For 11 crystals that contain tin, the minimum direct gaps were calculated with HSE06 in VASP and collected in the table below. Relaxed structures were taken from prior PBE calculations. No calculation was needed for the mean atomic mass, which followed from the formula.

| crystal | mean atomic mass (u) | minimum direct gap (eV) |
|---|---|---|
| SnSiO4 (C222_1) | 35.1 | 4.745 |
| Ca2TiSnO6 (R3m) | 34.3 | 4.733 |
| SnSiO4 (P-6m2) | 35.1 | 4.432 |
| Ba2ZrSnO6 (P4/mmm) | 58.1 | 3.790 |
| HfGeSn2O8 (Imm2) | 51.4 | 3.116 |
| CaTi2SnO6 (P4/mmm) | 35.1 | 2.790 |
| Hf3Sn3N8 (P-6) | 71.7 | 2.255 |
| Cs2SnPbICl5 (Pmmm) | 89.6 | 1.946 |
| ZnCdSn2O4 (Amm2) | 59.9 | 1.582 |
| Si5Ge6Sn (Pm) | 57.9 | 0.967 |
| Si2Ge3Sn5 (Cm) | 86.8 | 0.156 |

Where the minimum direct gap was larger, the mean atomic mass was mostly lower. An example that did not follow was Hf3Sn3N8 against Si5Ge6Sn. The minimum direct gap was 2.255 eV for Hf3Sn3N8 and 0.967 eV for Si5Ge6Sn, yet the mean atomic mass of Hf3Sn3N8 (71.7 u) was higher than that of Si5Ge6Sn (57.9 u). Likewise, Ba2ZrSnO6 had a larger minimum direct gap than CaTi2SnO6, 3.790 eV compared with 2.790 eV. Its mean atomic mass, at 58.1 u, was nevertheless higher than the 35.1 u recorded for CaTi2SnO6. The mean minimum direct gap was 3.598 eV for the 7 crystals that contain oxygen and 1.331 eV for the rest. The largest minimum direct gap in the table belonged to SnSiO4 (C222_1) (4.745 eV), the smallest to Si2Ge3Sn5 (0.156 eV).